### Calculated c-axis Drude plasma energy and lattice parameter a of crystals of the NiAs type

This section reports calculated c-axis Drude plasma energy and lattice parameter a for 17 crystals of the NiAs type. All values were obtained with PBEsol as implemented in the unnamed plane-wave code.

| crystal | c-axis Drude plasma energy (eV) | a (Å) |
|---|---|---|
| CuPt | 5.8 | 3.82 |
| NiSe | 6.3 | 3.65 |
| NbCu | 2.7 | 3.98 |
| TaP | 3.4 | 3.26 |
| NbRh | 5.8 | 3.88 |
| PtTe | 8.5 | 4.22 |
| PtSb | 6.3 | 4.17 |
| ZnCu | 9.3 | 2.63 |
| TiS | 3.4 | 3.21 |
| PdSn | 5.8 | 4.07 |
| PdSe | 6.2 | 3.82 |
| NbAs | 2.3 | 3.39 |
| VSe | 5.0 | 3.66 |
| PtGe | 6.5 | 3.82 |
| VAs | 3.1 | 3.21 |
| NiS | 5.8 | 3.41 |
| NbC | 7.4 | 3.09 |

No clear relation between the lattice parameter a and the c-axis Drude plasma energy can be seen in this table. The mean lattice parameter a is 4.01 Å for the 4 crystals that contain platinum and 3.48 Å for all other crystals in the table.